# Computed mean nearest-neighbour distance and median optical transition energy of crystals of three elements

The table below lists mean nearest-neighbour distance and median optical transition energy for 10 crystals of three elements, all calculated with r2SCAN+D3(BJ) in VASP.

| crystal | structure | mean nearest-neighbour distance (Å) | median optical transition energy (eV) |
|---|---|---|---|
| Bi2TeSe2 | R-3m | 2.9424 | 2.483 |
| Hg4Se3S | Cc | 2.4672 | 4.205 |
| Hg4Se3S | Cm | 2.4630 | 4.362 |
| Zr2PtS6 | P-31m | 2.4571 | 3.659 |
| Hg4Se3S | P-1 | 2.4565 | 4.368 |
| Hg4Se3S | Pm | 2.4564 | 4.363 |
| NbInF8 | Amm2 | 1.9746 | 10.227 |
| ScNbF8 | Amm2 | 1.9532 | 9.951 |
| NbGaF8 | Cmmm | 1.8558 | 10.753 |
| NbAlF8 | Amm2 | 1.7627 | 11.550 |

Sorting by median optical transition energy mostly sorts by mean nearest-neighbour distance in reverse: crystals with a higher median optical transition energy generally show a smaller mean nearest-neighbour distance. The trend breaks for Hg4Se3S (Cc) and Zr2PtS6. With 4.205 eV against 3.659 eV, the median optical transition energy of Hg4Se3S (Cc) is higher, while its mean nearest-neighbour distance of 2.4672 Å is larger than the 2.4571 Å of Zr2PtS6.